## Density and volume per atom for crystals of space group P3m1 that contain nitrogen, as calculated

Calculations with PET-OMat-S in UPET 0.3.1 give the density and volume per atom for the 9 crystals of space group P3m1 that contain nitrogen in the table below. The mean atomic mass is not a result of the calculations. It follows directly from the formula of each crystal.

```
crystal,density (g/cm³),mean atomic mass (u),volume per atom (Å³)
ScAl4BN6,3.3,20.64,10.54
Al2BN3,3.2,17.80,9.15
In8Sb3As4N,5.4,99.85,30.42
V3W4N7,12.1,70.45,9.67
Ga8Sb3As4N,5.2,77.30,24.59
YAl3B2N6,3.7,22.96,10.20
Al8Sb3As4N,3.8,55.93,24.14
Al3In3As4N2,4.8,62.76,21.65
Al3In5N8,5.7,47.94,13.96
```

On the whole, the density is higher where the mean atomic mass is higher, although this is a tendency and not a strict rule. In8Sb3As4N and V3W4N7 go against the tendency. Although the mean atomic mass of In8Sb3As4N is higher (99.85 u versus 70.45 u), its density is lower than that of V3W4N7 (5.4 g/cm³ versus 12.1 g/cm³).

The volume per atom explains the result. For In8Sb3As4N it is 30.42 Å³, for V3W4N7 only 9.67 Å³, and this difference outweighs the heavier atoms of In8Sb3As4N, so In8Sb3As4N is less dense. The same kind of exception appears with Ga8Sb3As4N and Al3In5N8. Here Ga8Sb3As4N is the one with the higher mean atomic mass, 77.30 u as opposed to 47.94 u, yet the density of Ga8Sb3As4N, 5.2 g/cm³, is lower than the 5.7 g/cm³ found for Al3In5N8. The heavier atoms of Ga8Sb3As4N would raise its density, yet Ga8Sb3As4N is still less dense than Al3In5N8. This follows entirely from the larger volume per atom of Ga8Sb3As4N: 24.59 Å³, against 13.96 Å³ for Al3In5N8. Of all the crystals in the table, V3W4N7 has the highest density, 12.1 g/cm³, and Al2BN3 the lowest, 3.2 g/cm³.